# Isotopically pure lattice thermal conductivity at 300 K and density in crystals that contain indium

For 7 crystals that contain indium, the table gives the isotopically pure lattice thermal conductivity at 300 K and density as calculated with PBEsol in the unnamed plane-wave code.

```json
[
  {"crystal": "Ga2In5Sb7", "structure": "R3m", "lattice thermal conductivity at 300 K, single isotopes (W/(m K))": 8, "density (g/cm³)": 5.646},
  {"crystal": "In5SbAs3P", "structure": "R3m", "lattice thermal conductivity at 300 K, single isotopes (W/(m K))": 10, "density (g/cm³)": 5.477},
  {"crystal": "AlIn2Sb3", "structure": "P3m1", "lattice thermal conductivity at 300 K, single isotopes (W/(m K))": 11, "density (g/cm³)": 5.261},
  {"crystal": "AlGa2In2Sb5", "structure": "I-4m2", "lattice thermal conductivity at 300 K, single isotopes (W/(m K))": 11, "density (g/cm³)": 5.383},
  {"crystal": "AlIn3As4", "structure": "P3m1", "lattice thermal conductivity at 300 K, single isotopes (W/(m K))": 15, "density (g/cm³)": 5.205},
  {"crystal": "Ga3In2P5", "structure": "I-4m2", "lattice thermal conductivity at 300 K, single isotopes (W/(m K))": 42, "density (g/cm³)": 4.456},
  {"crystal": "Al3InN4", "structure": "Pmm2", "lattice thermal conductivity at 300 K, single isotopes (W/(m K))": 79, "density (g/cm³)": 4.521}
]
```

Where the density is higher, the isotopically pure lattice thermal conductivity at 300 K tends to be lower. Al3InN4 and Ga3In2P5 break the tendency. The density is higher for Al3InN4 (4.521 g/cm³, against 4.456 g/cm³), while the isotopically pure lattice thermal conductivity at 300 K is higher for Al3InN4 (79 W/(m K), against 42 W/(m K)).

The density is highest for Ga2In5Sb7 and lowest for Ga3In2P5: 5.646 g/cm³ against 4.456 g/cm³. On average, the density is 5.442 g/cm³ for the 4 crystals that contain antimony and 4.727 g/cm³ for the others.